The table lists 19 crystals of four elements with their volume per atom and density. We calculate all values with PBE in VASP.

```
crystal       structure  volume per atom (Å³)  density (g/cm³)
BaSrIn4Bi4        P-3m1                38.512            6.554
ZnCdGe2As4          I-4                25.010            5.168
GeSnSb4Te8         P2/m                31.197            6.460
Cs2Au2Br3Cl3       Fmm2                35.292            4.732
Ca4BiAsO           I4mm                25.357            4.305
TiCu2PbO4         I-4m2                13.243            6.993
Zr2HfPb3O9         Amm2                14.854            8.396
MgV4Mn3O12         Im-3                10.135            4.791
Ca4Au2PbBi         R-3m                27.464            7.334
NaLaTi2S6          Amm2                21.962            3.402
Zr3HfC2N2          Cmmm                12.472            8.391
ZrHfTi2Ge4         Pmm2                17.766            7.664
LaRu2BiO6            R3                12.605            8.511
YAl2Ga3N6          P3m1                12.366            4.880
Sc2HfGeO7        Cmc2_1                12.143            5.632
AgBiAsI            P3m1                29.752            7.237
Ca2TiSiO6         Fm-3m                10.481            3.994
Ga2InBN4             Pm                11.020            6.048
ZnCu2SnO4         P-3m1                13.722            5.675
```

We find no clear link between the volume per atom and the density in these crystals. Density is the mean atomic mass divided by the volume per atom. With mass in u and volume in Å³, we multiply by 1.6605 to get g/cm³. The density ranges from 3.402 g/cm³ for NaLaTi2S6 to 8.511 g/cm³ for LaRu2BiO6. PBE tends to overestimate volumes slightly. As a result, its densities are slightly too low.